This memo collects calculated elastic constant C11, maximum zone-centre phonon frequency without LO shift and volume per atom for 17 crystals of three elements. The calculations were run with PET-OMat-S in UPET 0.3.1.

```
crystal       structure  C11 (GPa)  max. phonon at Γ, no LO shift (cm⁻¹)  volume per atom (Å³)
MgWN2          P6_3/mmc      592.5                                 763.4                 9.886
LaGdH6             R-3m      163.7                                1117.6                 9.957
WMoN2             P-3m1      569.0                                 571.0                10.125
Ga3Ni9C          P4/mmm      308.7                                 675.6                11.197
Al3Co2Ni2          R-3m      210.2                                 370.1                12.388
Al6AsN5            P3m1      271.4                                 810.9                12.548
HfCrN2             P3m1      219.5                                 573.5                12.758
Cu7Ag2Pd3         P-4m2      166.5                                 223.3                13.727
ReWO6            P4/mmm      601.2                                 886.3                14.015
MnFe2Pd3         P4/mmm      221.9                                 232.1                14.210
InPdSi             I4mm       73.2                                 236.7                18.289
Zn4TeSe3          Pm-3m       97.3                                 151.3                20.752
LiMgCd     half-Heusler       22.9                                 338.1                23.146
AlInSe3        P6_3/mmc       82.1                                 341.4                25.007
SrCdP             P-6m2       58.7                                 235.5                26.148
CaYMg4            P-6m2       63.9                                 306.1                26.946
In4As3P             R3m       91.6                                 292.8                28.839
```

The highest elastic constant C11 in the table belongs to ReWO6 (601.2 GPa), and the lowest belongs to LiMgCd (22.9 GPa). The volume per atom and the elastic constant C11 mostly move in opposite directions. A crystal with a larger volume per atom usually has a lower elastic constant C11. One exception: ReWO6 has a larger volume per atom than LaGdH6 (14.015 Å³ against 9.957 Å³), while the elastic constant C11 of ReWO6 is higher (601.2 GPa against 163.7 GPa). Another exception is In4As3P compared with LiMgCd. The volume per atom of In4As3P is larger, at 28.839 Å³ versus 23.146 Å³, but its elastic constant C11 (91.6 GPa) is higher than that of LiMgCd (22.9 GPa). Averaged over the 3 crystals that contain tungsten, the elastic constant C11 is 587.6 GPa, compared with 146.5 GPa for the rest. Although MgWN2 and LaGdH6 share almost the same volume per atom (9.886 Å³ against 9.957 Å³), the elastic constant C11 of MgWN2 is 592.5 GPa and that of LaGdH6 is 163.7 GPa.